This table collects calculated elastic constant C33 and Poisson's ratio for 16 crystals of three elements, obtained with PET-OMat-S as implemented in UPET 0.3.1.

```
crystal    structure  C33 (GPa)  Poisson's ratio
Mn2FeTe3         R32      48.65           0.1940
HfTiC2        P4/mmm     478.53           0.2211
Si14GeC         P3m1     210.85           0.2326
Co3Ge2S2        R-3m     210.24           0.2517
CoNiRu2         R-3m     435.32           0.2620
MgTaPt2       P4/mmm     220.71           0.2773
ThV2H2        P6/mmm     259.73           0.2859
ZrMoN2          P312     589.58           0.2873
CuAuSn2        P-31m     128.54           0.2878
Co2Ni9Pt       P-3m1     366.70           0.2984
MgAl3Si8        R-3m      99.97           0.3126
Co2CuAg        P-6m2     233.04           0.3367
Fe9Co5Ni2     P4/mmm     197.83           0.3386
TiV3Cr8        P-4m2     276.57           0.3520
RbTl6Au4       P-6m2      37.47           0.4118
EuGeN2          P3m1     151.23           0.4260
```

Sorting the entries by elastic constant C33 gives no recognizable pattern in the Poisson's ratio. Among these crystals, the highest Poisson's ratio belongs to EuGeN2, at 0.4260, and the lowest to Mn2FeTe3, at 0.1940.